Calculated density and lattice parameter a of crystals of space group Pa-3 that contain tellurium

The following 8 crystals of space group Pa-3 that contain tellurium were calculated with PET-MAD-S 1.6 in UPET, and the table gives their density and lattice parameter a. The mean atomic mass requires no calculation beyond the formula of each crystal.

\begin{tabular}{lrrr}
\hline
crystal & mean atomic mass (u) & density (g/cm³) & a (Å) \\
\hline
SrTe2 & 114 & 4.6 & 7.8906 \\
PdTe2 & 121 & 7.9 & 6.7200 \\
IrTe2 & 149 & 10.7 & 6.5269 \\
RuTe2 & 119 & 8.9 & 6.4419 \\
PtTe2 & 150 & 10.0 & 6.6818 \\
NiTe2 & 105 & 7.9 & 6.4081 \\
OsTe2 & 148 & 11.0 & 6.4554 \\
ReTe2 & 147 & 10.6 & 6.5098 \\
\hline
\end{tabular}

The density and the mean atomic mass broadly rise together: a higher density usually comes with a higher mean atomic mass. A counterexample is OsTe2 against PtTe2: its density is higher (11.0 g/cm³ against 10.0 g/cm³), but its mean atomic mass of 148 u is lower than the 150 u of PtTe2. The volume per atom of PtTe2 is 24.86 Å³, against 22.42 Å³ for OsTe2. This outweighs the heavier atoms of PtTe2, so PtTe2 is the less dense of the two, density being mean atomic mass over volume per atom.